Calculated densities of states near the Fermi level of crystals of space group Pmm2

For 8 crystals of space group Pmm2 I calculated the densities of states near the Fermi level with r2SCAN, using VASP 6.6.1, and the following table sets out the results. I should add that the structures themselves were relaxed earlier with PBE+D3(BJ), not with the method used for these values. One column differs from the others: the mean atomic mass is given by the formula, not by the calculations.

| crystal | mean atomic mass (u) | DOS within 0.2 eV of the Fermi level (states/eV per atom) |
|---|---|---|
| ZrMoPCl | 63 | 0.42 |
| AlP3N4 | 22 | 0.26 |
| InB3N4 | 25 | 0.11 |
| ScB3N4 | 17 | 0.09 |
| B3SbN4 | 26 | 0.21 |
| ZrMoPBr | 75 | 0.45 |
| ZrMoPI | 86 | 0.48 |
| Fe4Te3S | 80 | 0.62 |

Where the mean atomic mass is higher, the density of states near the Fermi level is mostly higher as well. Not every pair fits. For InB3N4 and AlP3N4 the mean atomic mass is 25 u and 22 u, the density of states near the Fermi level 0.11 states/eV per atom and 0.26 states/eV per atom, so InB3N4 has the lower density of states near the Fermi level in spite of its higher mean atomic mass. I find a rise in density of states near the Fermi level at each step of ZrMoPCl 0.42 states/eV per atom, ZrMoPBr 0.45 states/eV per atom, ZrMoPI 0.48 states/eV per atom, where one element is replaced by the one below it in the group.